# Crystals that contain platinum: Young's modulus, elastic constant C11, density and transverse speed of sound

This table gives calculated values of Young's modulus, elastic constant C11, density and transverse speed of sound for 18 crystals that contain platinum. The calculations were done with EAM in LAMMPS.

```
crystal	structure	Young's modulus (GPa)	C11 (GPa)	density (g/cm³)	transverse speed of sound (km/s)
PtMo3	Pm-3n	280	441.68	12.5	2.91
CoNi6Pt	P4/mmm	199	252.82	11.3	2.58
Fe3Co2Pt7	P-4m2	187	300.72	17.3	1.99
Co7Pd6Pt	P4/mmm	174	299.59	11.3	2.39
Fe3NiPdPt	P3m1	171	318.16	12.1	2.29
CoNi4Pd2Pt	P4mm	164	239.92	11.8	2.26
AlNi6Pt	P4/mmm	156	206.60	10.2	2.40
TiPt4Mo	F-43m	155	269.76	15.9	1.88
Ni2PdPt	R-3m	152	270.24	13.5	2.04
FeNiPt2	P3m1	148	282.66	16.2	1.82
Pt5Mo	P-62m	139	343.15	19.3	1.60
Fe2PdPt	P3m1	137	260.98	13.1	1.96
CuAgPt	P3m1	136	256.23	14.1	1.89
CuPt2W	P4/mmm	132	291.20	18.0	1.63
TiCoPtMo	F-43m	113	187.36	11.0	1.92
TiAlPt4	F-43m	106	211.95	14.5	1.62
Al2Ni5Pt	R-3m	105	230.05	9.1	2.04
Fe3Pt	Cu3Au type	100	170.11	12.6	1.69
```

The Young's modulus and the transverse speed of sound tend to rise together in this table, although not without exception. Compared with Al2Ni5Pt, FeNiPt2 has the higher Young's modulus (148 GPa against 105 GPa), yet its transverse speed of sound of 1.82 km/s is lower than the 2.04 km/s of Al2Ni5Pt. The highest transverse speed of sound in this table is that of PtMo3, 2.91 km/s, while the lowest is that of Pt5Mo, 1.60 km/s.